**Data on crystals that contain germanium: density, volume per atom and formation energy**

The density, volume per atom and formation energy of the 10 crystals that contain germanium in the following table are calculated values, obtained with PBEsol as implemented in VASP.

| crystal | structure | density (g/cm³) | volume per atom (Å³) | formation energy (eV/atom) |
|---|---|---|---|---|
| Ga4GeSn3 | I-42m | 6.837 | 21.5 | 0.05 |
| Ge4Te3S | Pm | 5.914 | 24.8 | -0.12 |
| Mg4SiGe | R-3m | 2.578 | 21.3 | -0.22 |
| Hf2NbWGe8 | Pmmm | 10.293 | 16.3 | -0.29 |
| Zn2Cu4GeSnSe8 | Amm2 | 5.672 | 22.1 | -0.35 |
| BaMgGe | half-Heusler | 4.073 | 31.8 | -0.36 |
| Co2GeP | P-6m2 | 7.469 | 12.3 | -0.44 |
| Ti2NbGe6 | C222 | 7.388 | 15.6 | -0.50 |
| TiNi8Si6Ge | R3 | 6.771 | 11.6 | -0.50 |
| Zr4Si3Ge | P2/m | 6.043 | 17.9 | -0.65 |

The density ranges from 2.578 g/cm³ for Mg4SiGe up to 10.293 g/cm³ for Hf2NbWGe8. In general, a larger volume per atom goes along with a lower density in this set.

This is not without exceptions. Ge4Te3S, whose volume per atom of 24.8 Å³ is larger than that of Mg4SiGe (21.3 Å³), has a density of 5.914 g/cm³, which is higher than the 2.578 g/cm³ of Mg4SiGe. The higher density of Ge4Te3S compared with Mg4SiGe, despite its larger volume per atom, follows from its heavier atoms: the mean atomic mass is 88.2 u for Ge4Te3S and 33.0 u for Mg4SiGe. Since density is mean atomic mass over volume per atom, the heavier atoms outweigh the extra room they take up. Ga4GeSn3 and Mg4SiGe have nearly the same volume per atom, 21.5 Å³ and 21.3 Å³, but clearly different values of the density, 6.837 g/cm³ and 2.578 g/cm³.